**Calculated distance to the site's neighbours, maximum atomic spin moment and change in volume per atom for point defects in crystals that contain zirconium**

Calculations with r2SCAN in the unnamed plane-wave code provide the distance to the site's neighbours, maximum atomic spin moment and change in volume per atom of the 9 point defects in crystals that contain zirconium compiled below.

| crystal | crystal structure | defect | mean distance to neighbours (Å) | max. spin moment of an atom (μB) | change in volume (%) |
|---|---|---|---|---|---|
| ZrOs | CsCl type | 12.5% Co | 2.82 | 1.593 | −0.538 |
| ZrO2 | Pca2_1 | V-doped, cell of 48 atoms | 2.12 | 0.824 | −0.336 |
| ZrHfTi2O8 | Cmm2 | 12.5% V | 1.96 | 0.805 | −0.310 |
| ZrHfSi2O8 | Cm | 25% V | 1.95 | 0.707 | 2.881 |
| Zr3TiO8 | P-43m | 12.5% N | 1.89 | 0.524 | 1.251 |
| ZrHfSiGeO8 | I-4 | Ta-doped, cell of 48 atoms | 2.18 | 0.454 | −0.608 |
| ZrHf3O8 | P2/m | F-doped, cell of 24 atoms | 2.27 | 0.190 | 1.319 |
| ZrCdSeC | P3m1 | Ta-doped, cell of 36 atoms | 1.87 | 0.134 | −0.778 |
| ZrHfO4 | P-4m2 | 25% Y | 2.29 | 0.082 | 2.342 |

Within the present data, the maximum atomic spin moment gives no clear indication of the distance to the site's neighbours.